Values of mean nearest-neighbour distance and surface energy in a set of films that contain titanium

Below are SevenNet-0 values of mean nearest-neighbour distance and surface energy for 11 films that contain titanium, all calculated with SevenNet.

```
crystal,crystal structure,film,mean nearest-neighbour distance (Å),surface energy (J/m²)
TiMoSi2Ge2(110),F222,8.4 Å,2.538,1.2
TiSe(11-20),NiAs type,8.4 Å,2.517,0.6
Ti4AlRu5(101),P4/mmm,6.0 Å,2.465,2.4
TiRhAs(110),half-Heusler,8.2 Å,2.444,1.1
TiS(11-20),WC type,8.2 Å,2.428,1.0
Ti2FeS4(001),C2/m,15.8 Å,2.331,0.4
Mg2Ti3O8(100),C2/m,9.7 Å,1.888,0.7
HfTiO4(100),Pmn2_1,3.9 Å,1.853,0.5
TiO2(010),Pbcn,5.4 Å,1.842,0.6
MgTi2O5(001),Cmcm,5.1 Å,1.827,1.1
Sc2TiSiO7(010),Cm,8.7 Å,1.787,1.2
```

Of all entries, Ti4AlRu5(101) has the highest surface energy, at 2.4 J/m², and Ti2FeS4(001) the lowest surface energy, at 0.4 J/m². The table shows no clear relation between mean nearest-neighbour distance and surface energy. Ti4AlRu5(101) and TiRhAs(110) have nearly the same mean nearest-neighbour distance, 2.465 Å and 2.444 Å, but their surface energy differs clearly, 2.4 J/m² against 1.1 J/m².